Calculations with r2SCAN in VASP yield the band gaps of 10 crystals that contain antimony, which the table collects. The geometries come from an earlier relaxation with r2SCAN+D3(BJ). The mean atomic mass requires no calculation of the crystal. It follows from the formula alone.

| crystal | structure | mean atomic mass (u) | band gap (eV) |
|---|---|---|---|
| BiSb5Te9 | Cm | 131 | 0.36 |
| SnSbBr | P3m1 | 107 | 0.00 |
| B7SbN8 | P-6m2 | 19 | 0.00 |
| BiSbSe3 | C2/m | 114 | 0.70 |
| Sb8TeSe3 | P3m1 | 112 | 0.00 |
| Al3B5Sb8 | P3m1 | 69 | 0.00 |
| BiSbTe2Se | Pm | 133 | 0.39 |
| GaSb3Te2Se4 | Cm | 101 | 0.30 |
| Sb2Te3 | R-3m | 125 | 0.29 |
| Al2In2SbN3 | P3m1 | 56 | 0.00 |

The mean band gap is 0.48 eV for the 3 crystals that contain bismuth and 0.08 eV for the others. As a tendency, the mean atomic mass is higher in those crystals whose band gap is larger. Compare BiSbSe3 and BiSb5Te9: the first has the larger band gap, 0.70 eV against 0.36 eV, but its mean atomic mass is lower, 114 u against 131 u.